Crystals of space group I-4m2: mean nearest-neighbour distance, density and formation energy

The following table contains the mean nearest-neighbour distance, density and formation energy of 11 crystals of space group I-4m2. All values are calculated, using r2SCAN+D3(BJ)-ATM in the unnamed code.

```
crystal	mean nearest-neighbour distance (Å)	density (g/cm³)	formation energy (eV/atom)
In2CuAsTe2	2.608	5.88	-0.350
In2AgAsSe2	2.624	5.66	-0.459
ThGaSi	2.649	8.63	-0.666
CsNaPdI2Br4	2.828	4.55	-1.151
LaTaGe2O8	1.836	6.51	-2.507
TiGeO4	1.891	4.68	-2.542
TiSnO4	1.982	5.08	-2.544
LaTaSiGeO8	1.780	6.26	-2.819
Li2MgZrO4	2.092	4.10	-2.989
TiSiO4	1.791	3.89	-3.048
Hf2SiGeO8	1.752	7.27	-3.153
```

ThGaSi shows the highest density, 8.63 g/cm³, whereas TiSiO4 shows the lowest, 3.89 g/cm³. No clear relation between the density and the formation energy is apparent in this table.

The density increases monotonically in the series TiSiO4 3.89 g/cm³, TiGeO4 4.68 g/cm³, TiSnO4 5.08 g/cm³, in which one element descends through its group. The mean density is 4.55 g/cm³ among the 3 crystals that contain titanium and 6.11 g/cm³ among those that do not.